Below are the elastic constant C33, volume per atom, elastic constant C11 and bulk modulus of 9 crystals of space group P4/mmm. All values were calculated with MACE-MPA-0, using MACE.

```
crystal     C33 (GPa)  volume per atom (Å³)  C11 (GPa)  bulk modulus (GPa)
Ba2SrBiP        61.51                 40.35         49                29.9
SrSn2PbO6      262.87                 13.89        261               140.6
NbAl5Rh4       262.88                 14.13        294               188.6
Fe2NiPd        274.78                 12.74        193               159.9
Ba2ZrGeO6      282.89                 14.08        252               144.4
Fe2CoNi4Pd     286.44                 11.85        329               194.4
NbCr3N4        289.12                  9.51        271               169.9
TiCo6W         332.94                 11.72        349               219.6
Cr6IrRuN2      431.85                 10.81        432               243.6
```

The bulk modulus ranges from 29.9 GPa for Ba2SrBiP to 243.6 GPa for Cr6IrRuN2. Crystals with a higher elastic constant C11 mostly have a higher bulk modulus as well. Compare SrSn2PbO6 with Fe2NiPd: the elastic constant C11 is 261 GPa and 193 GPa, so SrSn2PbO6 has the higher elastic constant C11. The bulk modulus of SrSn2PbO6 (140.6 GPa) is nevertheless lower than that of Fe2NiPd (159.9 GPa).